The table lists the maximum gap near the Fermi level, change in volume per atom and distance to the site's neighbours of 12 point defects in crystals that contain gallium. All values were calculated with PBE in VASP.

```
crystal    crystal structure                                             defect  max. gap near the Fermi level (eV)  change in volume (%)  mean distance to neighbours (Å)
Ga5In3N8                P3m1                                           11.1% Zn                                 0.3                  -1.4                             2.03
ScAlGaN3                P3m1                         Mg-doped, cell of 24 atoms                                 1.7                  -1.0                             2.20
GaAs             zinc blende                          P-doped, cell of 32 atoms                                 0.2                  -0.8                             2.41
Ga5In2P7                 R3m                                           6.67% Zn                                 0.7                  -0.4                             2.40
GaAlN2                  P3m1                                             25% Zn                                 2.0                   0.4                             2.01
GaAlP2                   R3m                                           14.3% Ge                                 1.6                   0.4                             2.43
Al2Ga2P3N                 C2                          O-doped, cell of 32 atoms                                 0.9                   1.2                             2.12
Ga4As3P                 P3m1                         In-doped, cell of 32 atoms                                 0.3                   1.5                             2.58
Ga3InN4                 Amm2  8.33% Pb, −0.5% biaxial strain in the (010) plane                                 0.4                   1.7                             2.27
GaInO3                    Cm                                            16.7% N                                 0.5                   2.4                             2.14
AlGaO3                    Cm                                            16.7% N                                 1.9                   2.5                             1.92
YAl4GaN6                  Cm                         Pb-doped, cell of 24 atoms                                 1.1                   5.3                             2.32
```

Pb-doped YAl4GaN6 has the largest change in volume per atom in the table, at 5.3 %. Ga5In3N8 with 11.1% Zn has the smallest change in volume per atom, at -1.4 %. Sorting by maximum gap near the Fermi level leaves the change in volume per atom scattered without a visible pattern.